Calculations with CHGNet 0.3.0 in the chgnet package have given us the density and volume per atom of 12 crystals of space group I4_1/amd, which are set out in the table below. We list the mean atomic mass only for reference, since it follows from the chemical formula and not from the calculations.

| crystal | mean atomic mass (u) | density (g/cm³) | volume per atom (Å³) |
|---|---|---|---|
| Sn | 118.71 | 6.54 | 30.1 |
| BaSi2 | 64.50 | 4.15 | 25.8 |
| TiSe2 | 68.60 | 4.98 | 22.9 |
| NaLaO2 | 48.47 | 4.86 | 16.6 |
| Cu4O3 | 43.17 | 5.83 | 12.3 |
| CdNi2O4 | 41.97 | 6.03 | 11.6 |
| LiInO2 | 38.44 | 5.55 | 11.5 |
| Mn2AlO4 | 28.69 | 4.35 | 11.0 |
| SiGeO4 | 27.45 | 4.78 | 9.5 |
| LiGaO2 | 27.17 | 4.94 | 9.1 |
| CrB | 31.40 | 6.26 | 8.3 |
| LiAlO2 | 16.48 | 3.35 | 8.2 |

Of all the entries, Sn shows the largest volume per atom, namely 30.1 Å³, and LiAlO2 the smallest, namely 8.2 Å³. On the whole, crystals with a higher mean atomic mass also tend to have a larger volume per atom, although the trend is not without exceptions. Against this trend, CrB combines a higher mean atomic mass than SiGeO4 (31.40 u versus 27.45 u) with a volume per atom that is smaller (8.3 Å³ versus 9.5 Å³). The values LiAlO2 8.2 Å³, LiGaO2 9.1 Å³, LiInO2 11.5 Å³ show the volume per atom rising with every step down the group of the one element that changes. For the rest of the table the mean volume per atom is 21.8 Å³, whereas for the 8 crystals that contain oxygen it is 11.2 Å³.